**Calculated maximum gap near the Fermi level and maximum atomic spin moment of point defects in crystals that contain nitrogen**

Using GPAW with PBEsol, I obtained maximum gap near the Fermi level and maximum atomic spin moment for 13 point defects in crystals that contain nitrogen. These are listed in the table. I took the crystal structures from a previous relaxation with PBE.

| crystal | crystal structure | defect | max. gap near the Fermi level (eV) | max. spin moment of an atom (μB) |
|---|---|---|---|---|
| AlGa6InN8 | P-42m | Ga vacancy (site 1 of 3), cell of 31 atoms | 0.49 | 0.24 |
| Sr2NCl | R-3m | In-doped, cell of 28 atoms | 0.72 | 0.13 |
| YSc4GaN6 | P2/m | Sc vacancy (site 2 of 2), cell of 23 atoms | 0.84 | 0.07 |
| Si3Ge3N8 | Cc | Sb-doped, cell of 28 atoms | 1.22 | 0.18 |
| Sc3AlInN5 | Cm | Sc vacancy (site 3 of 3), cell of 29 atoms | 1.61 | 0.05 |
| Si3N4 | P6_3/m | N vacancy (site 1 of 2), cell of 27 atoms | 2.27 | 0.11 |
| Al2GaN3 | Cm | Ga vacancy (site 2 of 2), cell of 35 atoms | 2.30 | 0.23 |
| Si2GeN4 | I-42d | Si vacancy, cell of 27 atoms | 2.37 | 0.25 |
| MgZnSi2N4 | P2_1 | 12.5% C | 2.46 | 0.21 |
| Si2N2O | Cmc2_1 | Se-doped, cell of 30 atoms | 2.59 | 0.24 |
| Al5GaN6 | Cm | 8.33% C | 2.84 | 0.18 |
| LiYNCl | R3m | H interstitial, cell of 29 atoms | 2.96 | 0.10 |
| Li16Nb2N8O | R-3 | F interstitial, cell of 28 atoms | 3.26 | 0.05 |

I obtain almost equal maximum gaps near the Fermi level for the N vacancy in Si3N4 and the Ga vacancy in Al2GaN3, 2.27 eV and 2.30 eV, yet a maximum atomic spin moment of 0.11 μB for the N vacancy in Si3N4 and 0.23 μB for the Ga vacancy in Al2GaN3. Comparing the maximum gap near the Fermi level with the maximum atomic spin moment, I find no consistent pattern. Averaged over the 5 crystals that contain silicon, the maximum atomic spin moment is 0.20 μB, against 0.13 μB for the remaining ones.